### The density of states near the Fermi level and work function of films that contain titanium

We look at 8 films that contain titanium in this table. The columns hold the density of states near the Fermi level and work function. Every value was calculated with VASP 6.6.1 using r2SCAN. The crystal structures were relaxed beforehand, with PBEsol.

```
crystal,crystal structure,film,DOS within 0.2 eV of the Fermi level (states/eV per atom),work function (eV)
ZrTi2CN2(11-20),P3m1,7.7 Å,0.370,3.01
TiGe2(010),Immm,5.3 Å,0.589,4.28
TiGa3(100),I4/mmm,5.6 Å,0.752,4.39
TiNbSi3Ge(100),C2,6.3 Å,0.525,4.32
TiIrSi2(010),–,"9 Å, Si at the surface",0.619,4.79
HfTiN(100),Cmmm,10.4 Å,0.544,3.63
ZrHfTi6(0001),–,"9 Å, Zr at the surface",1.458,4.49
TiMoN(11-20),P3m1,6.0 Å,0.542,3.47
```

There is a trend here. As the density of states near the Fermi level goes up, the work function tends to go up too. Expect some exceptions. Not every pair follows the trend. For HfTiN(100) the density of states near the Fermi level is 0.544 states/eV per atom and the work function is 3.63 eV. For TiNbSi3Ge(100) they are 0.525 states/eV per atom and 4.32 eV. So HfTiN(100) has the higher density of states near the Fermi level, but its work function is smaller. Which crystal has the largest work function? It is TiIrSi2(010), at 4.79 eV. The smallest belongs to ZrTi2CN2(11-20), at 3.01 eV.